We calculated the elastic constant C44 and Young's modulus for 14 crystals that contain platinum with MACE-MPA-0 in MACE. The results are given in the table.

```
crystal                C44 (GPa)  Young's modulus (GPa)
PtRu9 (P-6m2)             155.33                  477.5
MnFeNi3Pt3 (P-4m2)        114.46                  240.3
FePdPt2 (P4/mmm)          114.31                  243.1
TiAlPt2 (P4/mmm)          108.79                  204.2
Cu2PtRh (I-4m2)            88.81                  165.8
NbPt3 (Cu3Au type)         81.58                  204.6
HfPtGe (half-Heusler)      73.42                  142.2
NiCu2Pt (R3m)              57.81                  184.8
Ni3PtRu3Ge4 (P3m1)         38.10                  121.5
GaCuPtAs (P3m1)            33.37                   60.3
PdPt3Te8 (R-3)             27.23                   66.9
NiPt2 (fluorite)           22.48                   58.1
Cd2Pt (antifluorite)       16.18                   40.2
TaPtSi (half-Heusler)      11.63                   53.5
```

The table showed a tendency for the elastic constant C44 to be higher in crystals whose Young's modulus was higher. Comparing FePdPt2 with MnFeNi3Pt3 gave a counterexample. The Young's modulus of FePdPt2, 243.1 GPa, was higher than that of MnFeNi3Pt3, 240.3 GPa, whereas its elastic constant C44, 114.31 GPa, was lower than the 114.46 GPa found for MnFeNi3Pt3. At one end of the range stood PtRu9, with a Young's modulus of 477.5 GPa, the highest Young's modulus in the table. At the other end stood Cd2Pt, with 40.2 GPa.